Surface energy and electron affinity across films that contain antimony

This entry records surface energy and electron affinity for 9 films that contain antimony. None of the values are measured: each comes from a PBE calculation in GPAW 26.7.0.

```
crystal,crystal structure,film,surface energy (J/m²),electron affinity (eV)
BaMg2Sb2(10-11),P-3m1,7.4 Å,0.6,3.55
AlGa2SbAs2(010),Cm,6.3 Å,0.6,4.73
BiSb3Te4S2(010),Cm,8.3 Å,0.3,3.70
AlInBiSb(11-20),R3m,4.6 Å,0.3,3.72
Sb2Te2Se(010),Pm,14.7 Å,0.3,4.52
GaInSbAs(11-20),P3m1,6.5 Å,0.3,4.45
Bi3Sb(010),Cm,9.1 Å,0.3,4.16
BiSbTe2S(010),C2/m,8.4 Å,0.2,4.04
Ge2BiSbTe5(010),Cm,12.3 Å,0.1,4.00
```

Sorting by surface energy does not bring the electron affinity into any recognisable order here. Taking only the 5 crystals that contain bismuth gives a mean electron affinity of 3.92 eV. The rest of the table gives 4.31 eV. The largest electron affinity in the table belongs to AlGa2SbAs2(010) (4.73 eV), and the smallest to BaMg2Sb2(10-11) (3.55 eV).